This table lists the minimum direct gaps of 9 crystals that contain rubidium, as calculated with B3LYP in Quantum ESPRESSO 7.5. Before these calculations, all structures were relaxed with PBE. No calculation is involved in the mean atomic mass, which is taken from the formula.

| crystal | structure | minimum direct gap (eV) | mean atomic mass (u) |
|---|---|---|---|
| Cs2Rb2BrCl3 | P4mm | 6.2 | 78 |
| RbScCdN2 | P-4m2 | 2.5 | 54 |
| RbF | zinc blende | 7.0 | 52 |
| RbF | P6_3/mmc | 6.9 | 52 |
| RbF | rock salt | 7.7 | 52 |
| RbF | CsCl type | 8.2 | 52 |
| RbScZnN2 | P-4m2 | 3.3 | 45 |
| RbCaScN2 | P-4m2 | 2.6 | 40 |
| RbMgScN2 | P-4m2 | 3.6 | 37 |

The largest minimum direct gap in the table belongs to RbF (CsCl type) (8.2 eV), the smallest to RbScCdN2 (2.5 eV). For this set of crystals, mean atomic mass and minimum direct gap vary without any clear connection. Minimum direct gap averages 3.0 eV among the 4 crystals that contain scandium and 7.2 eV among the others.